This table holds calculated electron–phonon coupling constant, volume per atom and electron mean free path at 300 K for 14 crystals of space group I4/mmm. The calculations used r2SCAN and were run in the unnamed code. I did not calculate the mean atomic mass. It comes directly from the chemical formula.

| crystal | electron–phonon coupling λ | volume per atom (Å³) | mean atomic mass (u) | electron mean free path at 300 K (nm) |
|---|---|---|---|---|
| YAu2 | 0.222 | 20.9 | 160.95 | 15.2 |
| Au | 0.210 | 17.5 | 196.97 | 30.5 |
| Ta2W | 0.600 | 17.2 | 181.91 | 6.8 |
| Ti2TaW5 | 0.647 | 16.1 | 149.49 | 5.0 |
| CuAu2 | 0.219 | 15.6 | 152.50 | 26.2 |
| TiGa3 | 0.232 | 15.4 | 64.26 | 12.6 |
| Ti2Cu | 0.295 | 15.2 | 53.09 | 7.4 |
| ScCu2 | 0.226 | 14.8 | 57.35 | 11.7 |
| Cu3Sn | 0.278 | 14.0 | 77.34 | 18.1 |
| Cu2Ag | 0.166 | 13.4 | 78.32 | 31.9 |
| Cu3Ge | 0.319 | 12.4 | 65.82 | 13.2 |
| Cu3Si | 0.260 | 11.6 | 54.68 | 16.6 |
| ZrTi3N4 | 0.905 | 10.2 | 36.36 | 3.0 |
| ZrH2 | 0.212 | 9.2 | 31.08 | 14.6 |

The electron mean free path at 300 K and the electron–phonon coupling constant tend to move in opposite directions in this set. The tendency does not hold for Cu3Sn and ScCu2. With 18.1 nm against 11.7 nm, Cu3Sn has the longer electron mean free path at 300 K, but its electron–phonon coupling constant, 0.278, is larger than that of ScCu2, 0.226. Along Cu3Si 0.260, Cu3Ge 0.319, Cu3Sn 0.278, where one element moves down its group, the electron–phonon coupling constant follows no steady trend. The largest electron–phonon coupling constant in the table belongs to ZrTi3N4 (0.905), the smallest to Cu2Ag (0.166). The mean electron–phonon coupling constant is 0.520 for the 4 crystals that contain titanium and 0.271 for all other crystals in the table.